# Density, minimum optical phonon frequency and mean nearest-neighbour distance of crystals that contain caesium

Calculations with r2SCAN, carried out in the unnamed plane-wave code, yielded the density, minimum optical phonon frequency and mean nearest-neighbour distance of the 8 crystals that contain caesium shown in the table.

```
crystal                    density (g/cm³)  min. optical phonon at Γ (cm⁻¹)  mean nearest-neighbour distance (Å)
Cs2ZrI6 (Fm-3m)                      4.495                               14                               3.1652
Cs2InCuI6 (Fm-3m)                    5.034                              −64                               3.1280
CsRbPb2Br6 (Pmn2_1)                  4.958                               19                               3.1034
Cs2ZrBr6 (Fm-3m)                     4.182                               30                               2.9165
Cs2ZrCl6 (Fm-3m)                     3.261                               48                               2.7538
CsCaF3 (cubic perovskite)            4.144                               94                               2.4456
Cs2ZrF6 (Fm-3m)                      3.970                               29                               2.2934
CsCN (Amm2)                          3.437                               43                               1.8688
```

The minimum optical phonon frequency ranges from −64 cm⁻¹ for Cs2InCuI6 to 94 cm⁻¹ for CsCaF3. Crystals with a higher density tend to have a lower minimum optical phonon frequency. One departure is seen for CsCaF3, whose density of 4.144 g/cm³ is higher than the 3.437 g/cm³ of CsCN, while its minimum optical phonon frequency of 94 cm⁻¹ is higher than the 43 cm⁻¹ of CsCN. Cs2ZrBr6 and CsCaF3 are nearly alike in density (4.182 g/cm³ and 4.144 g/cm³) yet differ clearly in minimum optical phonon frequency (30 cm⁻¹ and 94 cm⁻¹). No steady trend in the minimum optical phonon frequency is seen along the series Cs2ZrF6 29 cm⁻¹, Cs2ZrCl6 48 cm⁻¹, Cs2ZrBr6 30 cm⁻¹, Cs2ZrI6 14 cm⁻¹, in which a single element moves down its group.

A negative entry in the table of phonon frequencies is to be read as an imaginary frequency. Such a frequency indicates that the structure, in this form, is not stable.